Table of mean nearest-neighbour distance and density for crystals of space group C2/m

In this experiment 7 crystals of space group C2/m were calculated with optB88-vdW in SIESTA 5.4.2, and their mean nearest-neighbour distance and density are set out below.

```
crystal    mean nearest-neighbour distance (Å)  density (g/cm³)
Li5TaO5                                   1.99            4.467
CdSnO3                                    2.10            6.522
ZrHf3O8                                   2.10            8.171
Ta5VC6                                    2.21           12.981
Ni3Sn2Bi2                                 2.68            9.745
IrTe2                                     2.69            9.687
Na6ZnGe2                                  2.85            2.577
```

The density ranges from 2.577 g/cm³ for Na6ZnGe2 to 12.981 g/cm³ for Ta5VC6. Whether the mean nearest-neighbour distance is high or low tells little about the density of these crystals.